Selected films that contain arsenic: calculated surface energy and mean nearest-neighbour distance

For each of 8 films that contain arsenic, the table gives the surface energy and mean nearest-neighbour distance as calculated with SevenNet-0 in SevenNet 0.13.0.

```
crystal            crystal structure    film  surface energy (J/m²)  mean nearest-neighbour distance (Å)
AlInSbAs(11-20)                  R3m   4.3 Å                    0.3                                2.563
InAs(110)                zinc blende   6.5 Å                    0.4                                2.660
Ba2AuPtAs2(11-20)              P-6m2   6.7 Å                    0.5                                2.761
Ga3SbAs2(010)                   Imm2  12.3 Å                    0.6                                2.504
SrCu2As2(100)                 I4/mmm   6.2 Å                    0.6                                2.557
Al3Ga3Sb2As4(010)                 Cm   6.3 Å                    0.6                                2.490
MnNiAs(110)             half-Heusler  10.0 Å                    1.1                                2.392
CoRhAs(010)                     Pnma   5.7 Å                    1.4                                2.367
```

A larger mean nearest-neighbour distance mostly goes with a lower surface energy in these crystals. A deviation: Ba2AuPtAs2(11-20) has mean nearest-neighbour distance 2.761 Å and surface energy 0.5 J/m², while AlInSbAs(11-20) has mean nearest-neighbour distance 2.563 Å and surface energy 0.3 J/m². Although the mean nearest-neighbour distance of Ba2AuPtAs2(11-20) is larger, its surface energy is higher. The mean nearest-neighbour distance ranges from 2.367 Å for CoRhAs(010) to 2.761 Å for Ba2AuPtAs2(11-20).